**Distance to the site's neighbours and change in volume per atom of point defects in crystals that contain copper**

The distance to the site's neighbours and change in volume per atom given here for 12 point defects in crystals that contain copper are results of PET-OMat-S calculations run in UPET.

| crystal | crystal structure | defect | mean distance to neighbours (Å) | change in volume (%) |
|---|---|---|---|---|
| Al4Cu | I4/mmm | 25% Ge | 2.85 | 4.42 |
| Nb2AlCu | Pmmm | 12.5% Zn, +1% biaxial strain in the (001) plane | 2.84 | 0.33 |
| MgCu2O3 | Pmmn | 8.33% N | 2.06 | 0.05 |
| Cu3Sn | P6_3/mmc | 5.56% Mn | 2.74 | 0.59 |
| MnNi4Cu3 | I4/mmm | 16.7% Pd | 2.57 | 2.42 |
| Cu2As2O7 | C2 | 25% Ag | 2.14 | 0.86 |
| NiCu | P4/mmm | Zn-doped, cell of 32 atoms | 2.52 | 0.46 |
| MnCu2SnS4 | I-42m | 6.25% Br | 2.75 | 2.28 |
| CuO | zinc blende | 6.25% N | 1.84 | -0.56 |
| Al2Cu | I4/mcm | 25% Na | 3.07 | 9.55 |
| Cu3Se2 | P-42_1m | 25% P | 2.34 | -3.27 |
| V3Cu2 | I4/mmm | Zn-doped, cell of 25 atoms | 2.75 | 0.65 |

The largest distance to the site's neighbours in the table belongs to Al2Cu with 25% Na, at 3.07 Å, and the smallest to CuO with 6.25% N, at 1.84 Å. As a tendency, the distance to the site's neighbours increases with the change in volume per atom. An exception appears when MnNi4Cu3 with 16.7% Pd is compared with Nb2AlCu with 12.5% Zn. With a change in volume per atom of 2.42 % against 0.33 %, MnNi4Cu3 with 16.7% Pd has the larger change in volume per atom, while its distance to the site's neighbours (2.57 Å) is smaller than that of Nb2AlCu with 12.5% Zn (2.84 Å). The tendency likewise fails for MgCu2O3 with 8.33% N and Cu3Se2 with 25% P. With 0.05 %, MgCu2O3 with 8.33% N exceeds Cu3Se2 with 25% P (-3.27 %) in change in volume per atom, yet the distance to the site's neighbours of MgCu2O3 with 8.33% N (2.06 Å) is smaller than that of Cu3Se2 with 25% P (2.34 Å). Averaged over the 3 crystals that contain oxygen, the distance to the site's neighbours is 2.01 Å. The remaining crystals average 2.71 Å.